### Crystals with the antifluorite structure: computed volume per atom and band gap

For 6 crystals with the antifluorite structure, volume per atom and band gap were calculated with optB88-vdW in SIESTA. The table sums up what came out. The average atomic mass needs no calculation of this kind, since the formula fixes it.

```
crystal  volume per atom (Å³)  mean atomic mass (u)  band gap (eV)
Li2S                     15.8                  15.3           3.56
Mg2Si                    21.7                  25.6           0.37
Li2Te                    23.5                  47.2           3.09
Na2Te                    32.2                  57.9           2.17
Rb2S                     38.6                  67.7           1.90
K2Te                     44.7                  68.6           2.12
```

- Every crystal holds the same place whether ranked by volume per atom or by mean atomic mass.
- Of all the crystals listed, K2Te has the largest volume per atom (44.7 Å³) and Li2S the smallest (15.8 Å³).
- The volume per atom climbs steadily through Li2Te 23.5 Å³, Na2Te 32.2 Å³, K2Te 44.7 Å³, as one element moves down its group.